### Computed shear modulus, elastic constant C44 and lattice parameter a in a set of crystals with the cubic Laves structure

For 13 crystals with the cubic Laves structure, the shear modulus, elastic constant C44 and lattice parameter a were calculated with SevenNet-0, using SevenNet. The results are given in the following table.

| crystal | shear modulus (GPa) | C44 (GPa) | a (Å) |
|---|---|---|---|
| Co2Mo | 63.7 | 77 | 6.648 |
| ZrMn2 | 16.7 | 14 | 7.035 |
| ZrFe2 | 53.8 | 59 | 7.050 |
| ThNi2 | 10.5 | 13 | 7.313 |
| ZrV2 | 2.3 | 1 | 7.360 |
| MgZn2 | 10.6 | 13 | 7.397 |
| ZrZn2 | 28.5 | 27 | 7.415 |
| ThRh2 | 14.7 | 39 | 7.661 |
| ThIr2 | 27.7 | 44 | 7.715 |
| LaAl2 | 14.8 | 12 | 8.144 |
| KSn2 | 10.9 | 14 | 9.220 |
| NaBi2 | 4.5 | 8 | 9.404 |
| KPb2 | 8.7 | 10 | 9.613 |

As a tendency, the crystals whose elastic constant C44 is higher also show a higher shear modulus. Against the tendency, ThRh2 shows a higher elastic constant C44 than ZrMn2 (39 GPa against 14 GPa) together with a lower shear modulus (14.7 GPa against 16.7 GPa). The tendency is broken by KSn2 and LaAl2 as well. The elastic constant C44 is higher for KSn2 (14 GPa) than for LaAl2 (12 GPa), while the shear modulus of KSn2 (10.9 GPa) is lower than the shear modulus of LaAl2 (14.8 GPa). Of all entries, Co2Mo has the highest shear modulus (63.7 GPa) and ZrV2 the lowest (2.3 GPa).